**Band gap and effective electron mass across crystals of space group Pmm2 that contain oxygen**

Each row holds one of 14 crystals of space group Pmm2 that contain oxygen, with its band gap and effective electron mass as calculated by PBE in Quantum ESPRESSO 7.5.

| crystal | band gap (eV) | electron mass (mₑ) |
|---|---|---|
| KHf2BiO6 | 3.2 | 1.30 |
| Ba2Hf4SnPbO12 | 3.3 | 1.03 |
| BaZr2SnO6 | 2.9 | 0.80 |
| BaZr2PbO6 | 3.4 | 0.70 |
| LiZr2AlO6 | 2.3 | 0.55 |
| Ba2SrZr3O9 | 3.2 | 0.53 |
| KLiTa2O6 | 2.2 | 0.49 |
| TiGe2SnO6 | 1.7 | 0.47 |
| ZrTiGe2O6 | 1.7 | 0.45 |
| ZrHf2SiO8 | 1.7 | 0.41 |
| BaSrZrSnO6 | 3.1 | 0.40 |
| ZrHf2GeO8 | 1.0 | 0.36 |
| ScTaPb2O6 | 2.6 | 0.34 |
| KSn2BiO6 | 1.0 | 0.30 |

The mean band gap is 3.2 eV among the 5 crystals that contain barium and 1.9 eV among the others. Crystals with a larger band gap mostly have a larger effective electron mass as well. Compare BaSrZrSnO6 with KLiTa2O6: BaSrZrSnO6 has a larger band gap (3.1 eV against 2.2 eV), and still its effective electron mass is smaller (0.40 mₑ against 0.49 mₑ).

Whether all of these crystals can be made lies outside what these calculations show. Some are known only on paper.